**Minimum optical phonon frequency, density and maximum zone-centre phonon frequency without LO shift of crystals of space group P4mm that contain sulfur, computed values**

For 9 crystals of space group P4mm that contain sulfur, the minimum optical phonon frequency, density and maximum zone-centre phonon frequency without LO shift given here were obtained from PET-OMAD-S calculations carried out with UPET 0.3.1. The mean atomic mass listed in the table is not a result of the calculations but follows directly from the chemical formula.

```
crystal    min. optical phonon at Γ (cm⁻¹)  density (g/cm³)  max. phonon at Γ, no LO shift (cm⁻¹)  mean atomic mass (u)
Mg2ZnGeS4                            35.24            3.752                                 284.7                    39
CoSbS3                              -44.38            4.973                                 368.5                    55
Zr2Ge2SeS                           108.13            6.759                                 263.7                    73
CrSO6                              -245.25            2.830                                1230.5                    23
Ti2Ge2SeS                           111.33            6.113                                 318.0                    59
Hf2Ge2SeS                            87.17            9.629                                 255.3                   102
SrHfSb2S2                           -91.58            6.688                                 283.5                    96
Mg2ZnCuS4                            60.60            3.932                                 315.8                    38
Ge2Sn2SeS                           -83.40            6.227                                 165.8                    82
```

The mean atomic mass and the maximum zone-centre phonon frequency without LO shift tend to move in opposite directions: where the mean atomic mass is higher, the maximum zone-centre phonon frequency without LO shift is mostly lower. The tendency does not hold for every pair. CoSbS3 has the higher mean atomic mass (55 u against 38 u for Mg2ZnCuS4), yet its maximum zone-centre phonon frequency without LO shift of 368.5 cm⁻¹ is higher than that of Mg2ZnCuS4, at 315.8 cm⁻¹.

Another case of this kind is found in Ti2Ge2SeS and Mg2ZnGeS4. At 59 u, the mean atomic mass of Ti2Ge2SeS is higher than the 39 u of Mg2ZnGeS4, but the maximum zone-centre phonon frequency without LO shift of Ti2Ge2SeS, 318.0 cm⁻¹, is higher than the 284.7 cm⁻¹ of Mg2ZnGeS4. A mean maximum zone-centre phonon frequency without LO shift of 257.5 cm⁻¹ is found for the 5 crystals that contain germanium, against 549.6 cm⁻¹ for all other entries. At one end of the range stands CrSO6, whose maximum zone-centre phonon frequency without LO shift of 1230.5 cm⁻¹ is the highest in the table, and at the other end Ge2Sn2SeS, with 165.8 cm⁻¹. In the series Ti2Ge2SeS 318.0 cm⁻¹, Zr2Ge2SeS 263.7 cm⁻¹, Hf2Ge2SeS 255.3 cm⁻¹, each step down the group brings a decrease in the maximum zone-centre phonon frequency without LO shift.

Negative values in the frequency column denote imaginary phonon modes. A structure with such a mode is not stable in the arrangement tabulated. Some of the crystals considered here exist only on paper, and calculations of this kind cannot tell whether all of them can be made.